For 9 films with (11-20) faces, the band gap and ionisation energy listed here were obtained from calculations with PBE, carried out in CP2K. These calculations start from structures that had been relaxed with r2SCAN.

| crystal | crystal structure | film | band gap (eV) | ionisation energy (eV) |
|---|---|---|---|---|
| Al3AsPN(11-20) | P3m1 | 5.5 Å | 0.67 | 5.306 |
| GaIn4P5(11-20) | R3m | 8.2 Å | 1.40 | 5.276 |
| Rb2PdC2(11-20) | P-3m1 | 5.3 Å | 0.88 | 1.524 |
| KSrCO3F(11-20) | P-6m2 | 13.1 Å | 3.62 | 5.401 |
| LuGaO3(11-20) | R3c | 8.1 Å | 2.55 | 6.388 |
| MgCdS2(11-20) | R-3m | 11.4 Å | 0.81 | 5.197 |
| BaNa2S2(11-20) | P-3m1 | 13.6 Å | 2.42 | 4.361 |
| Al2O3(11-20) | R3m | 10.6 Å | 3.45 | 6.571 |
| Na2PdC2(11-20) | P-3m1 | 8.9 Å | 0.63 | 3.730 |

Of the crystals in the table, Al2O3(11-20) has the highest ionisation energy, at 6.571 eV, and Rb2PdC2(11-20) the lowest, at 1.524 eV. Taken as a whole, the table shows a larger band gap for crystals whose ionisation energy is higher. Compare Al3AsPN(11-20) and BaNa2S2(11-20): the ionisation energy is higher for Al3AsPN(11-20) (5.306 eV against 4.361 eV), whereas the band gap of Al3AsPN(11-20) is smaller (0.67 eV against 2.42 eV). This does not follow the tendency. Al3AsPN(11-20) and KSrCO3F(11-20) have nearly the same ionisation energy (5.306 eV and 5.401 eV) but clearly different values of band gap (0.67 eV and 3.62 eV).